### Calculated density of states near the Fermi level and mean nearest-neighbour distance for crystals of four elements

Listed below are 11 crystals of four elements with their density of states near the Fermi level and mean nearest-neighbour distance, as calculated with optB88-vdW in CP2K 2026.2.

| crystal | structure | DOS within 0.2 eV of the Fermi level (states/eV per atom) | mean nearest-neighbour distance (Å) |
|---|---|---|---|
| ScCuAsCl | R3m | 0.9 | 2.48 |
| Ti2Mo2CN | Imm2 | 0.9 | 2.05 |
| ZrHfMo2Si4 | Pmm2 | 0.7 | 2.61 |
| Sr2Ti2GaIr4 | C2/m | 0.6 | 2.64 |
| Ti2VCN2 | I4/mmm | 0.4 | 2.09 |
| HgSnTeSe | R3m | 0.4 | 3.04 |
| ZrHfSi2Ge2 | C2 | 0.3 | 2.71 |
| CoPd3Si2Ge2 | Pm | 0.3 | 2.43 |
| Ti2TaNbC4 | P4/mmm | 0.3 | 2.19 |
| Si3SnPbC3 | R3m | 0.2 | 2.08 |
| Hf2TeSe2S | P3m1 | 0.2 | 2.67 |

The mean nearest-neighbour distance and the density of states near the Fermi level showed no evident connection among these crystals. Sr2Ti2GaIr4 and Hf2TeSe2S had nearly the same mean nearest-neighbour distance, 2.64 Å and 2.67 Å, but clearly different values of density of states near the Fermi level, 0.6 states/eV per atom and 0.2 states/eV per atom.